Ionisation energy and mean nearest-neighbour distance across films that contain magnesium

Here are ionisation energy and mean nearest-neighbour distance for 14 films that contain magnesium. All values come from LDA calculations run in SIESTA.

\begin{tabular}{lrrrr}
\hline
crystal & crystal structure & film & ionisation energy (eV) & mean nearest-neighbour distance (Å) \\
\hline
Mg2Zn3F10(001) & – & 8 Å, Mg at the surface & 7.092 & 1.9365 \\
MgZnO2(010) & Cm & 6.5 Å & 5.807 & 1.8984 \\
MgCdTe2(11-20) & P3m1 & 4.6 Å & 5.959 & 2.7313 \\
CaMgS2(10-10) & R-3m & 4.5 Å & 5.061 & 2.5599 \\
Ca3Mg2Cl10(001) & – & 10 Å, Mg at the surface & 7.401 & 2.4910 \\
Mg2ZnCdO4(001) & – & 12 Å, Cd at the surface & 4.761 & 2.0912 \\
MgZnSe2(10-10) & P6\_3mc & 10.8 Å & 5.854 & 2.4331 \\
MgZnSeS(11-20) & P3m1 & 16.1 Å & 6.033 & 2.3798 \\
MgSnCS(11-20) & R3m & 3.8 Å & 5.396 & 2.1403 \\
MgGeO3(001) & Pnma & 7.4 Å & 6.906 & 1.8994 \\
MgO(110) & rock salt & 9.0 Å & 4.612 & 2.0259 \\
MgCdTeS(11-20) & R3m & 6.5 Å & 5.752 & 2.5027 \\
MgF2(101) & rutile & 12.8 Å & 8.446 & 1.9473 \\
MgGeAs2(110) & I-42d & 6.3 Å & 5.178 & 2.4505 \\
\hline
\end{tabular}

We see no clear connection between ionisation energy and mean nearest-neighbour distance for these crystals.